# Values of maximum zone-centre phonon frequency without LO shift, minimum optical phonon frequency, static permittivity and lattice parameter a for crystals with the wurtzite structure

This table contains calculated maximum zone-centre phonon frequency without LO shift, minimum optical phonon frequency, static permittivity and lattice parameter a for 6 crystals with the wurtzite structure. Method: r2SCAN+D3(BJ). Code: unnamed code.

| crystal | max. phonon at Γ, no LO shift (cm⁻¹) | min. optical phonon at Γ (cm⁻¹) | static relative permittivity | a (Å) |
|---|---|---|---|---|
| AlSb | 330.6 | 50 | 11.2 | 4.3325 |
| AlAs | 369.6 | 75 | 10.1 | 3.9871 |
| AlP | 445.1 | 110 | 9.5 | 3.8503 |
| BP | 825.1 | 223 | 8.8 | 3.1776 |
| GaN | 704.5 | 142 | 9.8 | 3.1738 |
| AlN | 747.1 | 250 | 8.1 | 3.0976 |

The table shows a broad positive relation between maximum zone-centre phonon frequency without LO shift and minimum optical phonon frequency: a higher maximum zone-centre phonon frequency without LO shift usually accompanies a higher minimum optical phonon frequency. A deviation: BP has maximum zone-centre phonon frequency without LO shift 825.1 cm⁻¹ and minimum optical phonon frequency 223 cm⁻¹, while AlN has maximum zone-centre phonon frequency without LO shift 747.1 cm⁻¹ and minimum optical phonon frequency 250 cm⁻¹. Although the maximum zone-centre phonon frequency without LO shift of BP is higher, its minimum optical phonon frequency is lower. Extremes of maximum zone-centre phonon frequency without LO shift: maximum 825.1 cm⁻¹ (BP), minimum 330.6 cm⁻¹ (AlSb). Replacing one element by the next heavier member of its group lowers the maximum zone-centre phonon frequency without LO shift each time (AlN 747.1 cm⁻¹, AlP 445.1 cm⁻¹, AlAs 369.6 cm⁻¹, AlSb 330.6 cm⁻¹).